## The volume per atom and maximum atomic spin moment of crystals that contain nickel

We look at the volume per atom and maximum atomic spin moment of 11 crystals that contain nickel. The numbers are calculated, not measured. The method is PBEsol, and the program is VASP. Unlike the other columns, the mean atomic mass is not computed. It is taken from the formula.

| crystal | structure | volume per atom (Å³) | mean atomic mass (u) | max. spin moment of an atom (μB) |
|---|---|---|---|---|
| GdNiBi | half-Heusler | 22.1 | 142 | 6.8 |
| FeCo2NiPd4 | Pm | 12.8 | 82 | 2.9 |
| NiRuGe | P4/nmm | 12.8 | 77 | 0.5 |
| NiWPb2O6 | Fm-3m | 12.3 | 75 | 1.6 |
| VFeNi3Pd3 | P-4m2 | 12.4 | 75 | 3.1 |
| LaZnCo3Ni | P-6m2 | 14.2 | 73 | 1.2 |
| Co2Ni3Pd | P3m1 | 11.2 | 67 | 1.8 |
| Al6Co2NiCuPt2 | Pmm2 | 12.7 | 66 | 0.6 |
| Fe9Co5Ni2 | P4/mmm | 11.0 | 57 | 2.7 |
| CoNiSi | P6_3/mmc | 10.4 | 49 | 0.2 |
| MgCdNiO3 | Cmcm | 11.3 | 41 | 1.2 |

Crystals with a higher mean atomic mass mostly have a larger volume per atom as well. This is a tendency, not a strict rule. NiWPb2O6 and Al6Co2NiCuPt2 do not fit the tendency. NiWPb2O6 has a higher mean atomic mass (75 u, against 66 u for Al6Co2NiCuPt2). Its volume per atom is smaller all the same (12.3 Å³, against 12.7 Å³). The volume per atom is largest for GdNiBi (22.1 Å³). It is smallest for CoNiSi (10.4 Å³).